## Calculated surface energy, density of states near the Fermi level and work function for films with (0001) faces

The table lists 20 films with (0001) faces with their surface energy, density of states near the Fermi level and work function, calculated with PBEsol in VASP.

| crystal | crystal structure | film | surface energy (J/m²) | DOS within 0.2 eV of the Fermi level (states/eV per atom) | work function (eV) |
|---|---|---|---|---|---|
| NaBi3(0001) | P6_3/mmc | 8.4 Å | 0.3 | 0.379 | 3.70 |
| Sb(0001) | R-3m | 18.4 Å | 0.3 | 0.114 | 4.32 |
| SnPb3(0001) | P6_3/mmc | 11.3 Å | 0.4 | 0.551 | 3.97 |
| InAuSn(0001) | R-3m | 22.9 Å | 0.5 | 0.401 | 4.24 |
| InC(0001) | P6_3/mmc | 10.0 Å | 0.5 | 0.480 | 4.31 |
| CrSn2(0001) | P6_222 | 12.4 Å | 0.6 | 0.783 | 4.19 |
| HfCu2P2(0001) | P-3m1 | 18.3 Å | 0.7 | 0.150 | 4.55 |
| Nb3Te4(0001) | P6_3/m | 5.4 Å | 0.9 | 0.623 | 4.51 |
| Al(0001) | P6_3/mmc | 16.5 Å | 1.0 | 0.423 | 4.18 |
| Lu(0001) | hcp | 16.1 Å | 1.3 | 2.040 | 3.44 |
| Ni3S2(0001) | R32 | 4.7 Å | 1.5 | 1.248 | 5.35 |
| Cu(0001) | hcp | 8.3 Å | 1.6 | 0.354 | 4.96 |
| VGe2(0001) | P6_222 | 4.4 Å | 1.7 | 0.948 | 4.38 |
| Zr3Hf(0001) | P6_3/mmc | 7.6 Å | 1.8 | 1.594 | 4.36 |
| Ti3In(0001) | P6_3/mmc | 9.5 Å | 1.9 | 1.675 | 4.33 |
| CoNi2(0001) | CdI2 type | 18.0 Å | 2.2 | 1.250 | 5.01 |
| Ti(0001) | hcp | 6.9 Å | 2.2 | 2.061 | 4.55 |
| Co(0001) | hcp | 15.8 Å | 2.5 | 0.866 | 5.12 |
| Fe3Mo(0001) | P6_3/mmc | 8.1 Å | 2.9 | 1.105 | 5.19 |
| Ru3Re(0001) | P6_3/mmc | 4.3 Å | 3.0 | 1.198 | 5.06 |

A mean surface energy of 0.5 J/m² holds for the 3 crystals that contain tin, against 1.5 J/m² for the rest. Crystals with a higher surface energy mostly have a larger work function as well. For Lu(0001) and Sb(0001), the surface energy is 1.3 J/m² and 0.3 J/m², and the work function is 3.44 eV and 4.32 eV. Here the crystal with the higher surface energy has the smaller work function, against the tendency.